A table of maximum atomic spin moment and volume per atom for crystals that contain titanium

For 8 crystals that contain titanium the table gives maximum atomic spin moment and volume per atom, each value calculated at the PBE level with Quantum ESPRESSO 7.5.

| crystal | structure | max. spin moment of an atom (μB) | volume per atom (Å³) |
|---|---|---|---|
| TiIn | CsCl type | 0.31 | 19.4 |
| ZrTiCu2 | P4/mmm | 0.37 | 16.0 |
| TiIn3O6 | R3 | 0.25 | 12.7 |
| KTiH3 | cubic perovskite | 1.01 | 12.7 |
| YTiO3 | P3m1 | 0.70 | 12.1 |
| TiV2WO8 | Pm | 1.23 | 10.7 |
| TiAlO3 | R3c | 0.70 | 9.7 |
| TiCrC2 | P4/mmm | 1.35 | 9.4 |

On the whole, the larger the volume per atom, the smaller the maximum atomic spin moment, as a rule rather than without fail. Compare ZrTiCu2 with TiIn3O6. The volume per atom is larger for ZrTiCu2 (16.0 Å³ against 12.7 Å³), but the maximum atomic spin moment of ZrTiCu2 is larger (0.37 μB against 0.25 μB). TiIn comes out with the largest volume per atom in the table, 19.4 Å³, while TiCrC2 has the smallest, 9.4 Å³.